Listed below are the effective electron mass and minimum direct gap of 7 sheets that contain selenium. None of the values is taken from experiment: each was calculated with r2SCAN+D4, with VASP used for the runs. Before the values were computed, the structures were relaxed with PBE+D3(BJ).

```
crystal,form,electron mass (mₑ),minimum direct gap (eV)
Sb4Te3Se3,single layer,0.15,1.025
InSbSe3,single layer,0.15,1.504
GaIn3Se4,2 layers,0.17,1.509
GaSe,single layer,0.17,2.625
In6TeSe4S,2 layers,0.18,1.524
Ga2In4Se5S,2 layers,0.18,1.568
InSe,single layer,0.20,2.166
```

- The minimum direct gap ranges from 1.025 eV for Sb4Te3Se3 to 2.625 eV for GaSe.
- The effective electron mass and the minimum direct gap are seen to rise together in most cases, so that crystals with a larger effective electron mass tend to show a larger minimum direct gap.
- If In6TeSe4S is compared with GaSe, the tendency is seen to be reversed. The effective electron mass of In6TeSe4S (0.18 mₑ) is larger than that of GaSe (0.17 mₑ), whereas its minimum direct gap (1.524 eV) is smaller than that of GaSe (2.625 eV).